Calculated change in volume per atom and distance to the site's neighbours of point defects in crystals that contain tellurium

Listed here are the change in volume per atom and distance to the site's neighbours of 10 point defects in crystals that contain tellurium. Each value was computed with PBE+D3(BJ) in the unnamed code.

```
crystal      crystal structure                                                                defect  change in volume (%)  mean distance to neighbours (Å)
Ga3TlGe4Te4                 Cm                                            Sn-doped, cell of 24 atoms                   1.9                            2.801
Sb2Te2Se                  R-3m                                                              3.85% Ti                   0.2                            2.734
Bi2Te3                    R-3m                                            Cl-doped, cell of 35 atoms                   0.0                            2.997
Ga3InTeSe3                P3m1                                            Si-doped, cell of 32 atoms                  -0.2                            2.406
WMoTe2Se2                   Pm                                                              6.25% Sb                  -0.4                            2.760
La4Te3S3                   R3m                                             I-doped, cell of 30 atoms                  -0.6                            3.220
BiSb3Te5Se                 R3m                                            Sn-doped, cell of 40 atoms                  -0.9                            3.095
In4TeSeS2                 P3m1  As-doped, −1.5% biaxial strain in the (0001) plane, cell of 32 atoms                  -1.4                            2.586
BiSbTe2Se                  R3m                                                                25% As                  -1.8                            2.978
CrSiTe3                    R-3                                             P-doped, cell of 30 atoms                  -2.2                            2.311
```

No clear link between change in volume per atom and distance to the site's neighbours appears in these data. I-doped La4Te3S3 has the largest distance to the site's neighbours in the table, 3.220 Å. P-doped CrSiTe3 has the smallest distance to the site's neighbours, 2.311 Å. The table can be split by whether the crystals contain bismuth. The 3 that do have a mean distance to the site's neighbours of 3.023 Å. The others have a mean of 2.688 Å.